We ran r2SCAN calculations in VASP 6.6.1 for 7 crystals that contain germanium, and the table gives their Fermi velocity, density of states near the Fermi level and volume per atom.

```
crystal  structure  mean Fermi velocity (×10⁵ m/s)  DOS within 0.2 eV of the Fermi level (states/eV per atom)  volume per atom (Å³)
TaNbGe2      P-6m2                           3.883                                                       0.85                21.883
BePt2Ge    Heusler                           6.935                                                       0.45                13.607
CaAlGe       P-6m2                           6.941                                                       0.33                22.893
Mg2AgGe      F-43m                           8.708                                                       0.45                18.949
GeSn2     fluorite                           9.901                                                       0.41                27.590
Au3Ge        Fm-3m                          12.138                                                       0.18                17.865
Zn3Ge       I4/mmm                          13.842                                                       0.29                15.532
```

The volume per atom ranges from 13.607 Å³ for BePt2Ge up to 27.590 Å³ for GeSn2. Knowing the Fermi velocity of a crystal in this table tells little about its volume per atom. For BePt2Ge and CaAlGe the Fermi velocity is almost the same, 6.935 ×10⁵ m/s and 6.941 ×10⁵ m/s, but the volumes per atom differ clearly, at 13.607 Å³ and 22.893 Å³.